Band gap, shear modulus, elastic constant C44 and elastic constant C33 of crystals that contain antimony

Listed are 13 crystals that contain antimony with their band gap, shear modulus, elastic constant C44 and elastic constant C33, as calculated with PBE+D3(BJ) in CP2K 2026.2.

```
crystal            band gap (eV)  shear modulus (GPa)  C44 (GPa)  C33 (GPa)
InAlSb2 (R3m)              0.396                   25       21.5         91
Ga2SbP (P-4m2)             0.297                   40       49.8        100
In4SbP3 (I-42m)            0.146                   27       36.2         81
BiSb (R3m)                 0.000                   25       27.6         48
AlInB2Sb4 (P-4m2)          0.000                   35       43.6        119
Al2GaSb2As (P3m1)          0.000                   30       27.5        117
Cd2SbCl (R3m)              0.000                    4        4.8         25
GaIn2Sb3 (P3m1)            0.000                   22       19.6         86
CdSnSbP (R3m)              0.000                   18       10.7         78
Ga2In2Sb3As (R3m)          0.000                   22       22.3         86
BiSbSe3 (R3m)              0.000                   27       31.6         49
GaInSb2 (R3m)              0.000                   23       21.1         87
InBSbN (P3m1)              0.000                   45       28.1        224
```

- Of the crystals listed, InBSbN has the highest shear modulus (45 GPa) and Cd2SbCl the lowest shear modulus (4 GPa).
- Crystals with a higher elastic constant C44 generally have a higher shear modulus.
- The tendency does not hold for In4SbP3 and InBSbN: the elastic constant C44 of In4SbP3 is higher (36.2 GPa against 28.1 GPa), while its shear modulus is lower (27 GPa against 45 GPa).